Using tblite 0.8.0 at the GFN1-xTB level, we have calculated the maximum shift of a host atom, outward shift of the neighbours and density of states near the Fermi level of 9 point defects in crystals that contain silicon. The results are collected in the table below.

| crystal | crystal structure | defect | max. shift of a host atom (Å) | mean outward shift of neighbours (Å) | DOS within 0.4 eV of the Fermi level (states/eV per atom) |
|---|---|---|---|---|---|
| Si2Ge7Sn | R3m | Ge-on-Sn antisite, cell of 40 atoms | 0.2 | -0.14 | 0.08 |
| Si4Ge11C | Pm | Si vacancy (site 1 of 4), cell of 31 atoms | 0.1 | -0.10 | 0.30 |
| SiGe4C | P3m1 | Si-on-Ge antisite (site 3 of 4), cell of 24 atoms | 0.0 | -0.03 | 0.15 |
| Si4Ge3Sn | P3m1 | Sn vacancy, cell of 31 atoms | 0.5 | -0.31 | 0.27 |
| Si3Ge3SnC | R3m | Ge vacancy (site 3 of 3), cell of 31 atoms | 0.4 | -0.10 | 0.16 |
| Si4Ge3C | P-43m | Si-on-C antisite, cell of 32 atoms | 0.4 | 0.36 | 0.10 |
| Si6Ge5C | P3m1 | Si vacancy (site 6 of 6), cell of 35 atoms | 0.3 | 0.26 | 0.23 |
| Si4GeSnC4 | P3m1 | Si vacancy (site 3 of 4), cell of 29 atoms | 0.5 | 0.40 | 0.26 |
| SiGe7 | Cm | Si vacancy, cell of 31 atoms | 0.2 | -0.04 | 0.25 |

The data provide no clear evidence of a correlation between the maximum shift of a host atom and the density of states near the Fermi level. The mean maximum shift of a host atom is 0.4 Å for the 4 crystals that contain tin and 0.2 Å for all others.